### Results for films with (010) faces: minimum direct gap, electron affinity and ionisation energy

The minimum direct gap, electron affinity and ionisation energy in this table rest on calculations with vdW-DF2 in SIESTA and cover 7 films with (010) faces. A separate method, PBE, supplies the relaxed crystal structures used here.

| crystal | crystal structure | film | minimum direct gap (eV) | electron affinity (eV) | ionisation energy (eV) |
|---|---|---|---|---|---|
| ScInN2(010) | C2/m | 6.5 Å | 0.36 | 4.18 | 4.541 |
| Al5GaSb6(010) | Cm | 13.2 Å | 1.19 | 3.87 | 4.797 |
| ZnAs(010) | Pbca | 11.0 Å | 1.12 | 4.15 | 4.977 |
| GeSnS2(010) | Cm | 4.0 Å | 1.56 | 3.77 | 4.981 |
| MgSiN2(010) | Pna2_1 | 16.2 Å | 3.27 | 2.57 | 5.641 |
| GeSnO4(010) | Cmmm | 13.3 Å | 0.65 | 7.02 | 7.652 |
| TiGeO4(010) | Cmmm | 16.3 Å | 0.94 | 6.95 | 7.882 |

No crystal here exceeds MgSiN2(010) in minimum direct gap (3.27 eV), and none falls below ScInN2(010) (0.36 eV). In most pairs of crystals, the one with the larger minimum direct gap has the smaller electron affinity. One exception involves GeSnO4(010) and ScInN2(010). The minimum direct gap of GeSnO4(010) (0.65 eV) exceeds that of ScInN2(010) (0.36 eV), while its electron affinity (7.02 eV) is larger than that of ScInN2(010) (4.18 eV).